## Crystals that contain yttrium: band gap and formation energy

Below are 10 crystals that contain yttrium. Their band gap and formation energy were calculated using PBEsol as implemented in Quantum ESPRESSO.

```
crystal    structure  band gap (eV)  formation energy (eV/atom)
YAl2GaN4      I4/mmm          1.683                     -0.9296
YRh2Si2       I4/mmm          0.000                     -1.1861
Y4AlInN6        P3m1          1.020                     -1.2516
YTiC4           Pmmm          0.000                      0.0319
YCu             Pnma          0.000                     -0.2524
BaY2Zr         P-6m2          0.000                      0.2129
YIr3B2        P6/mmm          0.000                     -0.6980
YGaIn4N6       P-3m1          0.607                     -0.2143
Y2InN3        I4/mmm          0.682                     -1.1960
LaYBr3Cl3         P3          3.477                     -2.2747
```

The formation energy ranges from -2.2747 eV/atom for LaYBr3Cl3 to 0.2129 eV/atom for BaY2Zr. The formation energy generally runs against the band gap: where one is larger, the other is usually lower. Compare YGaIn4N6 and YRh2Si2: 0.607 eV against 0.000 eV for the band gap, but -0.2143 eV/atom against -1.1861 eV/atom for the formation energy, so the formation energy of YGaIn4N6 is higher despite its larger band gap. A second case of this kind involves YAl2GaN4 and Y2InN3: with a band gap of 1.683 eV against 0.682 eV, YAl2GaN4 has the larger band gap of the two, but a formation energy of -0.9296 eV/atom, which is higher than the -1.1960 eV/atom found for Y2InN3.